The table below lists work function and density of states near the Fermi level for 14 single layers, calculated with PBE in VASP 6.6.1. The structures used were those relaxed previously with PBEsol, a separate method.

| crystal | work function (eV) | DOS within 0.2 eV of the Fermi level (states/eV per atom) |
|---|---|---|
| Re3Se2S4 | 4.16 | 0.37 |
| ReSeS | 4.18 | 0.54 |
| AlPd5I2 | 4.29 | 0.37 |
| SrSbSe2Br | 4.61 | 0.36 |
| HfVTe4 | 4.76 | 0.51 |
| Ta3Se4S2 | 4.77 | 0.49 |
| ZnPd5Br2 | 4.97 | 0.82 |
| CrTe2 | 5.03 | 0.58 |
| V3Se4S2 | 5.05 | 0.55 |
| HfVSe4 | 5.31 | 0.42 |
| VMoS4 | 5.33 | 0.39 |
| ZrVS4 | 5.75 | 0.50 |
| TaWS4 | 5.80 | 0.41 |
| CoNiO4 | 7.68 | 0.42 |

In this table the work function and the density of states near the Fermi level show no clear relation. The largest work function in the table is that of CoNiO4, at 7.68 eV, and the smallest is that of Re3Se2S4, at 4.16 eV.